Mean nearest-neighbour distance and layer spacing of sheets that contain antimony

Table of mean nearest-neighbour distance and layer spacing, calculated with r2SCAN+rVV10 in VASP, covering 15 sheets that contain antimony.

```json
[
  {"crystal": "CoSbS3", "form": "2 layers", "mean nearest-neighbour distance (Å)": 2.32, "layer spacing (Å)": 6.15},
  {"crystal": "Sb4Se3S3", "form": "2 layers", "mean nearest-neighbour distance (Å)": 2.65, "layer spacing (Å)": 9.55},
  {"crystal": "Sb4Te2Se3S", "form": "2 layers", "mean nearest-neighbour distance (Å)": 2.84, "layer spacing (Å)": 9.88},
  {"crystal": "BiSbTe2S", "form": "2 layers", "mean nearest-neighbour distance (Å)": 2.97, "layer spacing (Å)": 10.11},
  {"crystal": "BiSbTe2Se", "form": "parallel, Te over Se", "mean nearest-neighbour distance (Å)": 3.02, "layer spacing (Å)": 10.25},
  {"crystal": "GeSb2Se4", "form": "parallel, Se over Ge", "mean nearest-neighbour distance (Å)": 2.76, "layer spacing (Å)": 13.53},
  {"crystal": "InGeSbTe4", "form": "2 layers", "mean nearest-neighbour distance (Å)": 2.95, "layer spacing (Å)": 13.67},
  {"crystal": "Al3GaSbN3", "form": "2 layers", "mean nearest-neighbour distance (Å)": 2.01, "layer spacing (Å)": 13.80},
  {"crystal": "Ge2Sb4Te5Se3", "form": "2 layers", "mean nearest-neighbour distance (Å)": 2.89, "layer spacing (Å)": 13.86},
  {"crystal": "GeSb2Te3Se", "form": "2 layers", "mean nearest-neighbour distance (Å)": 2.90, "layer spacing (Å)": 13.96},
  {"crystal": "SnSb2Te4", "form": "2 layers", "mean nearest-neighbour distance (Å)": 3.06, "layer spacing (Å)": 14.09},
  {"crystal": "GeSb2Te4", "form": "2 layers", "mean nearest-neighbour distance (Å)": 2.97, "layer spacing (Å)": 14.16},
  {"crystal": "ScGe2SbS5", "form": "2 layers", "mean nearest-neighbour distance (Å)": 2.63, "layer spacing (Å)": 15.41},
  {"crystal": "Ge2Sb2S5", "form": "parallel, S over a deeper S", "mean nearest-neighbour distance (Å)": 2.67, "layer spacing (Å)": 15.55},
  {"crystal": "Ge2BiSbSe5", "form": "turned 180°, Se over a deeper Se", "mean nearest-neighbour distance (Å)": 2.80, "layer spacing (Å)": 16.34}
]
```

Range of layer spacing: from 6.15 Å for CoSbS3 up to 16.34 Å for Ge2BiSbSe5. Between the mean nearest-neighbour distance and the layer spacing there is no clear connection in this set.